# Band gaps in a set of crystals that contain tantalum

Here we look at 11 crystals that contain tantalum. Their band gaps were calculated with TPSS in VASP 6.6.1 and are given in the table. All structures used here had first been relaxed with LDA. The column with the mean atomic mass needs no calculation, since the formula fixes it.

\begin{tabular}{lrr}
\hline
crystal & mean atomic mass (u) & band gap (eV) \\
\hline
TaW3 (Fm-3m) & 183 & 0.000 \\
Ta3WC4 (C2/m) & 97 & 0.000 \\
Ba2TaRuO6 (Fm-3m) & 65 & 0.000 \\
TaNbN2 (P-6m2) & 75 & 0.000 \\
Ta3WC4 (C2/c) & 97 & 0.000 \\
Ba2TaSbO6 (Fm-3m) & 67 & 1.624 \\
Ta3VO10 (Pm) & 54 & 1.814 \\
Ta3NbO10 (Pm) & 57 & 2.988 \\
Ba2ScTaO6 (Fm-3m) & 60 & 3.292 \\
TaGaO4 (P1) & 52 & 4.370 \\
TaGaO4 (P3\_121) & 52 & 5.069 \\
\hline
\end{tabular}

Averaged over the 7 crystals that contain oxygen, the band gap is 2.737 eV. For the rest it is 0.000 eV. On the whole, the band gap goes down as the mean atomic mass goes up: where the mean atomic mass is higher, the band gap tends to be smaller. Not every pair fits. Ba2ScTaO6 has a mean atomic mass of 60 u and Ta3VO10 one of 54 u, so the mean atomic mass of Ba2ScTaO6 is higher, but the band gap of Ba2ScTaO6 is larger: 3.292 eV, compared with 1.814 eV for Ta3VO10.